**Computed mean nearest-neighbour distance, maximum zone-centre phonon frequency without LO shift and density across crystals that contain aluminium**

Using VASP 6.6.1 with PBE+D3, we calculated the mean nearest-neighbour distance, maximum zone-centre phonon frequency without LO shift and density of 8 crystals that contain aluminium. The results are tabulated here. No calculation enters the mean atomic mass, which is fixed by the formula.

\begin{tabular}{lrrrrr}
\hline
crystal & structure & mean nearest-neighbour distance (Å) & mean atomic mass (u) & max. phonon at Γ, no LO shift (cm⁻¹) & density (g/cm³) \\
\hline
AlN & rock salt & 2.0232 & 20.5 & 464 & 4.109 \\
Al2SbP & P-4m2 & 2.4789 & 51.7 & 381 & 3.467 \\
GaAlAs2 & P-4m2 & 2.4675 & 61.6 & 365 & 4.412 \\
Al2SeS & P-6m2 & 2.3888 & 41.2 & 477 & 2.913 \\
AlP & zinc blende & 2.3713 & 29.0 & 434 & 2.344 \\
Al3SbAs2 & I-4m2 & 2.5175 & 58.8 & 365 & 3.871 \\
Al2Cu & antifluorite & 2.4760 & 39.2 & 290 & 4.175 \\
AlN & wurtzite & 1.8930 & 20.5 & 721 & 3.246 \\
\hline
\end{tabular}

The highest density in the table belongs to GaAlAs2 (4.412 g/cm³), the lowest to AlP (2.344 g/cm³). Where the maximum zone-centre phonon frequency without LO shift is higher, the density is usually lower. This does not hold for AlN (rock salt) and Al2SbP: AlN (rock salt) has the higher maximum zone-centre phonon frequency without LO shift (464 cm⁻¹ against 381 cm⁻¹), but its density is higher (4.109 g/cm³ against 3.467 g/cm³).